### Density of states near the Fermi level, defect formation energy, outward shift of the neighbours and maximum shift of a host atom of point defects in crystals that contain molybdenum

A table of 9 point defects in crystals that contain molybdenum is given below, with the density of states near the Fermi level, defect formation energy, outward shift of the neighbours and maximum shift of a host atom of each. These quantities were computed with PBEsol, and Quantum ESPRESSO was used for the calculations.

```
crystal  crystal structure                                                       defect  DOS within 0.4 eV of the Fermi level (states/eV per atom)  defect formation energy (eV)  mean outward shift of neighbours (Å)  max. shift of a host atom (Å)
NbMoCN                P3m1                                 Nb vacancy, cell of 35 atoms                                                        0.3                         2.377                                 0.059                            0.1
TaMoN2               P-3m1                                 Ta vacancy, cell of 35 atoms                                                        0.3                         1.762                                 0.021                            0.1
VMoN2                P-3m1                           Mo-on-V antisite, cell of 36 atoms                                                        0.5                         1.514                                 0.047                            0.0
V2RuMo             Heusler                          Mo-on-Ru antisite, cell of 32 atoms                                                        0.6                         0.403                                 0.003                            0.0
TiMo             CsCl type                          Ti-on-Mo antisite, cell of 32 atoms                                                        1.4                         0.130                                 0.040                            0.1
TaMoC2               P-6m2                          Ta-on-Mo antisite, cell of 36 atoms                                                        0.5                         0.129                                 0.036                            0.0
WMo3N4               P-6m2                   Mo vacancy (site 2 of 2), cell of 31 atoms                                                        0.4                         0.120                                 0.003                            0.1
TaMo                  R-3m  Mo-on-Ta antisite (next to 2 Mo and 6 Ta), cell of 32 atoms                                                        0.7                        −0.177                                −0.026                            0.0
WMoSi4                C2/m                           Mo-on-W antisite, cell of 36 atoms                                                        0.1                        −0.479                                −0.003                            0.0
```

In general, the outward shift of the neighbours tends to be larger where the defect formation energy is higher. This is a tendency, not a strict rule. Not all crystals follow the trend, as the Ta vacancy in TaMoN2 and the Ti-on-Mo antisite in TiMo show. The defect formation energy is higher for the Ta vacancy in TaMoN2 (1.762 eV versus 0.130 eV), but the outward shift of the neighbours of the Ta vacancy in TaMoN2, 0.021 Å, is smaller than that of the Ti-on-Mo antisite in TiMo, 0.040 Å. A further exception is found for the Mo-on-Ru antisite in V2RuMo and the Ta-on-Mo antisite in TaMoC2. The higher defect formation energy is held by the Mo-on-Ru antisite in V2RuMo (0.403 eV against 0.129 eV), yet its outward shift of the neighbours is smaller: 0.003 Å compared with 0.036 Å for the Ta-on-Mo antisite in TaMoC2.